## Reading a table of crystals of space group P4mm that contain platinum: density and volume per atom

The density and volume per atom of 14 crystals of space group P4mm that contain platinum appear in the table that follows. They come from calculations with MACE-MPA-0, carried out in MACE 0.3.16. The mean atomic mass is not a result of the calculations. It follows directly from the chemical formula.

<table>
<tr><th>crystal</th><th>mean atomic mass (u)</th><th>density (g/cm³)</th><th>volume per atom (Å³)</th></tr>
<tr><td>Ta2Pt3Ir3B2</td><td>154.5</td><td>16.5</td><td>15.6</td></tr>
<tr><td>Ti2Pt3Ir3B2</td><td>127.9</td><td>14.4</td><td>14.7</td></tr>
<tr><td>Hf2ZnPt</td><td>154.4</td><td>14.1</td><td>18.1</td></tr>
<tr><td>Mn3Co3Pt2</td><td>91.5</td><td>11.6</td><td>13.1</td></tr>
<tr><td>Fe3PdPt</td><td>93.8</td><td>11.4</td><td>13.6</td></tr>
<tr><td>MnFeCoPt</td><td>91.2</td><td>11.4</td><td>13.2</td></tr>
<tr><td>Fe3NiPt</td><td>84.3</td><td>11.0</td><td>12.7</td></tr>
<tr><td>NiCuPtMo9</td><td>98.4</td><td>11.0</td><td>14.9</td></tr>
<tr><td>AlNiCuPt</td><td>86.1</td><td>10.9</td><td>13.1</td></tr>
<tr><td>CoPtSiGe</td><td>88.7</td><td>10.6</td><td>13.8</td></tr>
<tr><td>Fe2Co2Ni3Pt</td><td>75.1</td><td>10.5</td><td>11.9</td></tr>
<tr><td>Zr2ZnPt</td><td>110.7</td><td>9.8</td><td>18.7</td></tr>
<tr><td>Ti2ZnPt</td><td>89.0</td><td>9.5</td><td>15.5</td></tr>
<tr><td>Fe6Co6NiPt</td><td>67.3</td><td>9.4</td><td>11.9</td></tr>
</table>

The highest density in the table belongs to Ta2Pt3Ir3B2, at 16.5 g/cm³, and the lowest to Fe6Co6NiPt, at 9.4 g/cm³. The density and the mean atomic mass broadly rise together: the crystals with a higher density are, for the most part, those with a higher mean atomic mass.

Compare Fe3NiPt with Zr2ZnPt. The density of Fe3NiPt is higher (11.0 g/cm³ against 9.8 g/cm³), while its mean atomic mass is lower (84.3 u against 110.7 u). Although the atoms of Zr2ZnPt are heavier, it is the less dense of the two because they take up more room: 18.7 Å³ per atom against 12.7 Å³ for Fe3NiPt. Since density is the mean atomic mass divided by the volume per atom, this accounts for the difference entirely.